Computed values of density, Poisson's ratio and elastic constant C12 for crystals of two elements

For 9 crystals of two elements, the density, Poisson's ratio and elastic constant C12 were calculated with PET-OMat-S using UPET 0.3.1. The results are collected in the following table.

| crystal | structure | density (g/cm³) | Poisson's ratio | C12 (GPa) |
|---|---|---|---|---|
| FeW3 | R-3m | 16.61 | 0.320 | 191.15 |
| SnSe | P4_2/mmc | 5.27 | 0.395 | 13.84 |
| ZnPd | P4/mmm | 9.87 | 0.336 | 90.82 |
| Nb3Al5 | P4/mmm | 5.18 | 0.309 | 148.49 |
| KH | rock salt | 1.44 | 0.191 | 6.04 |
| WP | WC type | 12.21 | 0.241 | 122.00 |
| Fe3Sb | Cu3Au type | 8.80 | 0.270 | 70.93 |
| VMn | CsCl type | 7.42 | 0.278 | 111.83 |
| ZnSe | P4_2/mnm | 4.82 | 0.333 | 42.38 |

In most cases, a crystal with a higher density also has a higher elastic constant C12. The tendency does not hold for ZnPd and Nb3Al5. Although the density of ZnPd is higher (9.87 g/cm³, compared with 5.18 g/cm³), its elastic constant C12 of 90.82 GPa is lower than the 148.49 GPa of Nb3Al5. FeW3 shows the highest density, 16.61 g/cm³, whereas KH shows the lowest, 1.44 g/cm³.